# Calculated defect formation energy and maximum shift of a host atom for copper interstitials

The table below lists the defect formation energy and maximum shift of a host atom of 10 copper interstitials, calculated with LDA in VASP.

```
crystal     crystal structure                             defect  defect formation energy (eV)  max. shift of a host atom (Å)
MgTe              zinc blende  Cu interstitial, cell of 33 atoms                          2.34                           0.04
BP                   wurtzite  Cu interstitial, cell of 37 atoms                          4.57                           0.08
InN                  wurtzite  Cu interstitial, cell of 37 atoms                          2.61                           0.16
In6Sb2As3P               Pmm2  Cu interstitial, cell of 25 atoms                          1.48                           0.17
Mg2TiGeO6                  R3  Cu interstitial, cell of 41 atoms                          4.08                           0.30
Se                     P3_121  Cu interstitial, cell of 28 atoms                          1.24                           0.37
Ge3N4                  P6_3/m  Cu interstitial, cell of 29 atoms                          3.25                           0.44
K2Se             antifluorite  Cu interstitial, cell of 25 atoms                          2.63                           1.46
MgZn4CdO6                  R3  Cu interstitial, cell of 25 atoms                          3.50                           1.69
SnF2               P2_12_12_1  Cu interstitial, cell of 25 atoms                          2.48                           2.27
```

Plotting the defect formation energy against the maximum shift of a host atom for these entries gives no recognizable trend. The defect formation energy ranges from 1.24 eV for the Cu interstitial in Se to 4.57 eV for the Cu interstitial in BP.

All defects are taken as neutral. Their energies are given for exchange of atoms with the pure elements.